UPET was used to calculate the mean nearest-neighbour distance and formation energy of 11 crystals of space group Pm that contain phosphorus with PET-OMAD-S, and the results were entered in the table. The mean atomic mass listed for each crystal followed from its formula and was not computed.

| crystal | mean nearest-neighbour distance (Å) | mean atomic mass (u) | formation energy (eV/atom) |
|---|---|---|---|
| Ag6AsPTe8 | 2.624 | 110.87 | 0.0824 |
| Ag6AsPSe8 | 2.407 | 86.56 | -0.0491 |
| Ag6AsPS8 | 2.268 | 63.10 | -0.1368 |
| Al2In2SbAsP2 | 2.477 | 67.78 | -0.2399 |
| AlIn3As2P2 | 2.486 | 72.90 | -0.2680 |
| Al3Ga3Sb2As2P2 | 2.440 | 62.12 | -0.2738 |
| Ga8As7P | 2.426 | 69.58 | -0.3196 |
| AlInAsP | 2.450 | 61.92 | -0.3333 |
| AlGa7As5P3 | 2.392 | 61.41 | -0.3560 |
| AlGa2InP4 | 2.380 | 50.64 | -0.3725 |
| Sc2AlBP4 | 2.220 | 31.45 | -0.5575 |

No crystal in the table exceeded Ag6AsPTe8 in formation energy, which came to 0.0824 eV/atom, and none fell below Sc2AlBP4, at -0.5575 eV/atom. The crystals with the higher formation energy generally also had the higher mean atomic mass. Compared with AlIn3As2P2, Ag6AsPS8 had a higher formation energy, -0.1368 eV/atom against -0.2680 eV/atom, but a lower mean atomic mass, 63.10 u against 72.90 u, contrary to the tendency. The formation energy increased at every step along Ag6AsPS8 -0.1368 eV/atom, Ag6AsPSe8 -0.0491 eV/atom, Ag6AsPTe8 0.0824 eV/atom, in which only one element changed, moving down its group. Taken separately, the 3 crystals that contain silver averaged -0.0345 eV/atom in formation energy, while the others averaged -0.3401 eV/atom.